# Computed mean nearest-neighbour distance, Young's modulus and maximum atomic spin moment for a set of crystals that contain oxygen

The table below collects the mean nearest-neighbour distance, Young's modulus and maximum atomic spin moment of 8 crystals that contain oxygen, all of which were calculated with rVV10 in the unnamed plane-wave code.

\begin{tabular}{lrrr}
\hline
crystal & mean nearest-neighbour distance (Å) & Young's modulus (GPa) & max. spin moment of an atom (μB) \\
\hline
Ga2Fe2O5 (P-3m1) & 1.968 & 116.4 & 3.60 \\
CoCuH4O4 (P-1) & 1.188 & 66.0 & 2.55 \\
NiO (rock salt) & 2.123 & 147.7 & 1.49 \\
NiH2O2 (P-3m1) & 1.200 & 96.6 & 1.60 \\
FeH2O2 (P-3m1) & 1.211 & 75.3 & 3.42 \\
La2MnCdO6 (R-3) & 2.057 & 97.6 & 2.52 \\
NiCuH4O4 (P-1) & 1.188 & 72.5 & 1.61 \\
NiIClO8 (R3) & 1.679 & 42.5 & 1.52 \\
\hline
\end{tabular}

The highest Young's modulus in the table is found for NiO, namely 147.7 GPa, and the lowest for NiIClO8, namely 42.5 GPa. In most cases, a crystal whose mean nearest-neighbour distance is larger than that of another also has the higher Young's modulus of the two, though some pairs depart from this pattern. NiIClO8 runs against this tendency: its mean nearest-neighbour distance of 1.679 Å is larger than that of NiH2O2 (1.200 Å), yet its Young's modulus, 42.5 GPa, is lower than the 96.6 GPa found for NiH2O2.